We calculate distance to the site's neighbours and change in volume per atom for 9 point defects in crystals that contain lutetium with PBEsol, running VASP, and list the results below.

| crystal | crystal structure | defect | mean distance to neighbours (Å) | change in volume (%) |
|---|---|---|---|---|
| LuB2C2 | P4/mbm | 25% N | 1.53 | -1.296 |
| LuAl3N4 | P3m1 | 8.33% Cd | 2.19 | 2.567 |
| LuYO3 | P3m1 | Ca-doped, cell of 30 atoms | 2.26 | 1.210 |
| LuN | I4/mmm | 25% Hf, −0.8% biaxial strain in the (001) plane | 2.30 | -2.016 |
| LuOs3B2 | P6/mmm | P-doped, cell of 36 atoms | 2.31 | 1.766 |
| LuNiBi | half-Heusler | 12.5% Au | 2.85 | 2.605 |
| LuYF6 | P2/m | Sc-doped, cell of 32 atoms | 2.17 | -2.225 |
| Lu2Al8Co | P4/mmm | Nb-doped, cell of 33 atoms | 2.87 | -1.938 |
| LuBi | rock salt | 12.5% Hf | 3.00 | -1.788 |

Comparing the distance to the site's neighbours with the change in volume per atom across the table reveals no clear pattern. The change in volume per atom is largest for LuNiBi with 12.5% Au (2.605 %) and smallest for Sc-doped LuYF6 (-2.225 %).